Table of degree of spin polarisation near the Fermi level and net spin moment per atom for crystals that contain zinc

We calculated the degree of spin polarisation near the Fermi level and net spin moment per atom of 10 crystals that contain zinc with r2SCAN, using the unnamed plane-wave code, and list them in the following table. Lattice parameters and atomic positions were fixed at the values from a PBE relaxation. The mean atomic mass is taken from the formulas. It is not an output of the calculations.

| crystal | structure | mean atomic mass (u) | degree of spin polarisation (%) | net moment per atom (μB) |
|---|---|---|---|---|
| ZnCu2SiO4 | P-3m1 | 36 | 58 | 0.0 |
| Mg2ZnCuO4 | Amm2 | 30 | 100 | 0.1 |
| SrVZnO4 | I4mm | 38 | 96 | 0.1 |
| Cs2ZnMoF6 | Fm-3m | 54 | 100 | 0.2 |
| Zn2Cu3O5 | R-3m | 40 | 100 | 0.3 |
| Zn2Co6BN | P4/mmm | 51 | 49 | 0.8 |
| Zn2Fe6BN | P4/mmm | 49 | 65 | 1.4 |
| GdZnHgPt | F-43m | 155 | 3 | 1.8 |
| Mn6Zn2BN | P4/mmm | 49 | 16 | 1.9 |
| Mn2ZnPd | P4/mmm | 70 | 30 | 2.1 |

Crystals with a higher degree of spin polarisation near the Fermi level tend to have a smaller net spin moment per atom. Zn2Cu3O5 runs against this trend: its degree of spin polarisation near the Fermi level is higher than that of ZnCu2SiO4 (100 % against 58 %), yet its net spin moment per atom is larger (0.3 μB against 0.0 μB). A mean degree of spin polarisation near the Fermi level of 88 % holds for the 4 crystals that contain oxygen, compared with 44 % for the remaining ones.